## Crystals that contain manganese: volume per atom, density and density of states near the Fermi level

revTPSS calculations in VASP give the volume per atom, density and density of states near the Fermi level of the 8 crystals that contain manganese listed here.

| crystal | volume per atom (Å³) | density (g/cm³) | DOS within 0.2 eV of the Fermi level (states/eV per atom) |
|---|---|---|---|
| MnPt3 (Cu3Au type) | 14.568 | 18.2 | 0.75 |
| Mn2FeSnC (P4/mmm) | 11.331 | 8.7 | 0.81 |
| MnSb (NiAs type) | 19.403 | 7.6 | 0.56 |
| MnAl (CsCl type) | 12.422 | 5.5 | 0.93 |
| MnCu3 (Cu3Au type) | 11.978 | 8.5 | 0.62 |
| MnPd (CsCl type) | 14.614 | 9.2 | 0.51 |
| MnSi2 (I4/mcm) | 12.156 | 5.1 | 0.57 |
| MnFe (CsCl type) | 10.715 | 8.6 | 1.09 |

At 18.2 g/cm³, the density of MnPt3 is the highest in the table. At 5.1 g/cm³, that of MnSi2 is the lowest. Across this table, volume per atom and density are not clearly related. To obtain the density in g/cm³, take the mean atomic mass in u, divide by the volume per atom in Å³ and multiply by 1.6605.